# A table of point defects in crystals that contain selenium: substitution energy and distance to the site's neighbours

Here are 15 point defects in crystals that contain selenium, each with its substitution energy and distance to the site's neighbours as calculated using PBE+D3(BJ) in VASP.

| crystal | crystal structure | defect | substitution energy (eV) | mean distance to neighbours (Å) |
|---|---|---|---|---|
| BiSb3Te5Se | R3m | I-doped, cell of 40 atoms | 0.534 | 3.202 |
| InSe | P-6m2 | Pb-doped, cell of 32 atoms | 1.143 | 2.865 |
| MoSeS | P6_3mc | I-doped, +1.5% biaxial strain in the (0001) plane, cell of 24 atoms | 1.740 | 2.761 |
| W4Te3Se5 | P3m1 | Ga-doped, cell of 36 atoms | 2.727 | 2.740 |
| Pb2Se2C | I-4m2 | P-doped, cell of 25 atoms | -2.415 | 2.715 |
| ZrHfSe2S2 | P3m1 | As-doped, cell of 24 atoms | 2.629 | 2.669 |
| HfSn3SeS7 | Pm | In-doped, cell of 24 atoms | 0.477 | 2.652 |
| HfSe2 | CdI2 type | As-doped, −0.75% biaxial strain in the (0001) plane, cell of 27 atoms | 1.940 | 2.647 |
| Ga2TeSe | P-6m2 | Sb-doped, cell of 32 atoms | 1.168 | 2.620 |
| ZrSe2 | CdI2 type | Ta-doped, cell of 27 atoms | 1.834 | 2.607 |
| TaSe2 | P6_3/mmc | Cl-doped, cell of 24 atoms | -0.856 | 2.593 |
| Al4TeSe2S | P3m1 | Sb-doped, cell of 32 atoms | 2.525 | 2.593 |
| TaW3Se4S4 | P3m1 | Nb-doped, cell of 36 atoms | -0.829 | 2.513 |
| Ga3InSe2S2 | P3m1 | P-doped, cell of 32 atoms | 1.426 | 2.322 |
| TaMoSe2S2 | P3m1 | N-doped, cell of 24 atoms | 1.127 | 2.013 |

For distance to the site's neighbours, I-doped BiSb3Te5Se sits at the upper end of the table with 3.202 Å and N-doped TaMoSe2S2 at the lower end with 2.013 Å. The distance to the site's neighbours and the substitution energy show no clear relation to each other here. Ta-doped ZrSe2 and Cl-doped TaSe2 have almost the same distance to the site's neighbours, 2.607 Å and 2.593 Å, yet their substitution energy differs clearly: 1.834 eV against -0.856 eV. Energies are quoted for neutral defects, with the pure elements serving as the source and sink of atoms.